How crystals of the WC type compare in lattice parameter c and basal-plane product of resistivity and mean free path

Using r2SCAN as implemented in VASP 6.6.1, we computed the lattice parameter c and basal-plane product of resistivity and mean free path of 6 crystals of the WC type, and the table shows them side by side.

| crystal | c (Å) | basal-plane product of resistivity and mean free path (×10⁻¹⁶ Ω m²) |
|---|---|---|
| RuRe | 4.338 | 6.2 |
| PtRu | 4.403 | 5.4 |
| MoP | 3.179 | 13.1 |
| RuOs | 4.294 | 5.8 |
| WP | 3.192 | 12.3 |
| WC | 2.834 | 25.5 |

- PtRu has the smallest basal-plane product of resistivity and mean free path in the set, 5.4 ×10⁻¹⁶ Ω m², while that of WC is the largest, at 25.5 ×10⁻¹⁶ Ω m².
- Sorting the table by basal-plane product of resistivity and mean free path reveals a broad trend: crystals with a larger basal-plane product of resistivity and mean free path mostly have a smaller lattice parameter c.
- The rule does not hold for every pair. RuRe has a larger basal-plane product of resistivity and mean free path than RuOs (6.2 ×10⁻¹⁶ Ω m² against 5.8 ×10⁻¹⁶ Ω m²), yet a larger lattice parameter c (4.338 Å against 4.294 Å).
- Among the 3 crystals that contain ruthenium, the mean basal-plane product of resistivity and mean free path is 5.8 ×10⁻¹⁶ Ω m², compared with 17.0 ×10⁻¹⁶ Ω m² among the others.